The gap between filled and empty levels and maximum atomic spin moment below were calculated for 8 point defects in crystals that contain oxygen with HSE06, using the unnamed code. Before these calculations, each structure was relaxed with r2SCAN.

| crystal | crystal structure | defect | gap between filled and empty levels (eV) | max. spin moment of an atom (μB) |
|---|---|---|---|---|
| HfTi2VO8 | Pm | Hf-on-Ti antisite (site 2 of 2), cell of 24 atoms | 2.7 | 0.80 |
| Ba2ZrTiO6 | Pmm2 | V-doped, cell of 40 atoms | 2.9 | 0.77 |
| AlGa3O6 | R3 | Ga vacancy (site 3 of 3), cell of 39 atoms | 1.3 | 0.65 |
| SnO2 | rutile | 3.12% As | 1.1 | 0.48 |
| Si3GeO8 | C2 | Ga-doped, cell of 48 atoms | 0.4 | 0.23 |
| Ag3SeNO3 | R3c | Bi-doped, cell of 32 atoms | 0.0 | 0.19 |
| Al2O3 | R3m | Zn-doped, cell of 35 atoms | 0.0 | 0.14 |
| ZnGeO3 | Pnma | Ga-doped, cell of 40 atoms | 0.0 | 0.10 |

By and large, the crystals with the larger maximum atomic spin moment are also those with the larger gap between filled and empty levels. Compare the Hf-on-Ti antisite in HfTi2VO8 with V-doped Ba2ZrTiO6. With 0.80 μB, the Hf-on-Ti antisite in HfTi2VO8 has the larger maximum atomic spin moment (against 0.77 μB), yet its gap between filled and empty levels of 2.7 eV is smaller than the 2.9 eV of V-doped Ba2ZrTiO6.